# Data set: shear modulus and maximum zone-centre phonon frequency without LO shift of crystals that contain cadmium

For 9 crystals that contain cadmium, we report the shear modulus and maximum zone-centre phonon frequency without LO shift as obtained from calculations with Stillinger-Weber, run in LAMMPS 22 Jul 2025.

<table>
<tr><th>crystal</th><th>shear modulus (GPa)</th><th>max. phonon at Γ, no LO shift (cm⁻¹)</th></tr>
<tr><td>ZnCd5Se4S2 (P3m1)</td><td>34</td><td>371</td></tr>
<tr><td>Zn2Cd2HgS5 (Cm)</td><td>32</td><td>450</td></tr>
<tr><td>Zn5Cd2Se7 (R3m)</td><td>30</td><td>329</td></tr>
<tr><td>ZnCdHg4S6 (Cm)</td><td>26</td><td>411</td></tr>
<tr><td>ZnCdHgSe3 (Imm2)</td><td>25</td><td>307</td></tr>
<tr><td>Zn5CdTe5Se (P3m1)</td><td>22</td><td>299</td></tr>
<tr><td>CdHg2Te2S (Imm2)</td><td>18</td><td>344</td></tr>
<tr><td>Cd2Hg2Te3Se (Pm)</td><td>18</td><td>217</td></tr>
<tr><td>ZnCd2Hg3Te6 (P3m1)</td><td>17</td><td>260</td></tr>
</table>

Among the crystals listed, the highest maximum zone-centre phonon frequency without LO shift belongs to Zn2Cd2HgS5 (450 cm⁻¹) and the lowest maximum zone-centre phonon frequency without LO shift to Cd2Hg2Te3Se (217 cm⁻¹). Across the table, crystals with a higher maximum zone-centre phonon frequency without LO shift tend to have a higher shear modulus as well, although the trend is not strict. An example that runs the other way is CdHg2Te2S, whose maximum zone-centre phonon frequency without LO shift of 344 cm⁻¹ is higher than the 307 cm⁻¹ of ZnCdHgSe3, while its shear modulus, 18 GPa, is lower than the 25 GPa found for ZnCdHgSe3. Averaged over the 4 crystals that contain sulfur, the maximum zone-centre phonon frequency without LO shift is 394 cm⁻¹. For the remaining crystals the mean is 282 cm⁻¹.